Exercise: comparing lattice parameter a, density and elastic constant C13 across crystals with the wurtzite structure

For this exercise, 8 crystals with the wurtzite structure were calculated with MACE-MPA-0+D3(BJ) in MACE 0.3.16, and the table gives their lattice parameter a, density and elastic constant C13.

| crystal | a (Å) | density (g/cm³) | C13 (GPa) |
|---|---|---|---|
| BN | 2.529 | 3.57 | 144 |
| BAs | 3.366 | 5.18 | 96 |
| GaN | 3.180 | 6.09 | 63 |
| CdS | 4.147 | 4.74 | 41 |
| AlSb | 4.342 | 4.27 | 37 |
| InAs | 4.323 | 5.48 | 33 |
| GaSb | 4.329 | 5.55 | 29 |
| InSb | 4.618 | 5.66 | 25 |

On the whole, the elastic constant C13 decreases as the lattice parameter a increases. Check BAs and GaN for yourself. BAs has the larger lattice parameter a (3.366 Å, against 3.180 Å for GaN), yet its elastic constant C13 (96 GPa) is higher than that of GaN (63 GPa). The 3 crystals that contain antimony have a mean elastic constant C13 of 30 GPa. The others have a mean of 75 GPa.